Formation energy and mean nearest-neighbour distance for a set of crystals of space group C2

Calculations with MACE-MPA-0 in MACE 0.3.16 provided the formation energy and mean nearest-neighbour distance of 12 crystals of space group C2, which are summarized in the table below. Unlike the other columns, the mean atomic mass is taken from the formula and not from the calculations.

| crystal | mean atomic mass (u) | formation energy (eV/atom) | mean nearest-neighbour distance (Å) |
|---|---|---|---|
| GaWP | 95 | -0.057 | 2.48 |
| SiS2 | 31 | -0.498 | 2.15 |
| Y2Sc4AlGa3In2N12 | 41 | -0.933 | 2.15 |
| TiSi2O6 | 22 | -3.031 | 1.65 |
| GeSnO4 | 43 | -1.629 | 1.81 |
| ZrPtSi2Ge2 | 81 | -0.235 | 2.64 |
| Si3Pb2C5 | 56 | 0.475 | 1.99 |
| Ti3Se2O4 | 41 | -2.336 | 1.95 |
| SiO2 | 20 | -2.942 | 1.63 |
| Ga2In4Sb3As3 | 99 | -0.187 | 2.62 |
| Ti2SiO6 | 24 | -3.088 | 1.72 |
| GePb2O6 | 65 | -1.177 | 1.95 |

The mean nearest-neighbour distance and the formation energy tend to rise together: a larger mean nearest-neighbour distance usually comes with a higher formation energy. Against this trend, ZrPtSi2Ge2 has a larger mean nearest-neighbour distance than Si3Pb2C5 (2.64 Å versus 1.99 Å), and still the formation energy of ZrPtSi2Ge2 is lower: -0.235 eV/atom against 0.475 eV/atom. At the upper end of the formation energy column stands Si3Pb2C5 with 0.475 eV/atom. At the lower end stands Ti2SiO6 with -3.088 eV/atom. The mean formation energy is -0.239 eV/atom for the crystals outside the group of 6 that contain oxygen, and -2.367 eV/atom within that group.